Table of formation energy, density and volume per atom for crystals of space group C2/m

The values in the following table are the formation energy, density and volume per atom of 13 crystals of space group C2/m. I obtained them from PBE calculations carried out in CP2K 2026.2. The mean atomic mass in the table is not a result of the calculations. It follows directly from the formula.

| crystal | mean atomic mass (u) | formation energy (eV/atom) | density (g/cm³) | volume per atom (Å³) |
|---|---|---|---|---|
| Mn5O8 | 31.0 | −1.8015 | 4.8 | 10.610 |
| Ti3Cr2N5 | 31.8 | −1.3170 | 5.6 | 9.359 |
| ZrHfTi2N4 | 52.7 | −1.8132 | 8.1 | 10.750 |
| Sr2PtSeO6 | 54.5 | −1.5054 | 5.8 | 15.655 |
| ZrHf3O8 | 62.9 | −3.5544 | 8.3 | 12.598 |
| HfWO5 | 63.2 | −2.7977 | 7.4 | 14.170 |
| RbKLa2S4 | 66.3 | −1.9268 | 3.6 | 30.488 |
| Ba2SnPbO6 | 69.7 | −1.8609 | 7.2 | 16.031 |
| TaNbC2 | 74.5 | −0.6636 | 11.0 | 11.242 |
| TiGa6W | 81.3 | −0.1229 | 8.6 | 15.655 |
| Sn4TeSeS2 | 93.2 | −0.3519 | 5.6 | 27.832 |
| WSiGe | 94.9 | −0.0480 | 10.8 | 14.612 |
| MgHf4Pt | 155.6 | −0.3217 | 12.5 | 20.687 |

A larger volume per atom mostly goes with a higher mean atomic mass in this table. The mean atomic mass of RbKLa2S4 is lower than that of WSiGe (66.3 u against 94.9 u), even though RbKLa2S4 has the larger volume per atom (30.488 Å³ against 14.612 Å³). No crystal here exceeds the volume per atom of RbKLa2S4, which is 30.488 Å³, and none falls below that of Ti3Cr2N5, which is 9.359 Å³.

Densities from PBE are usually slightly too low, since its volumes are usually slightly larger than measured.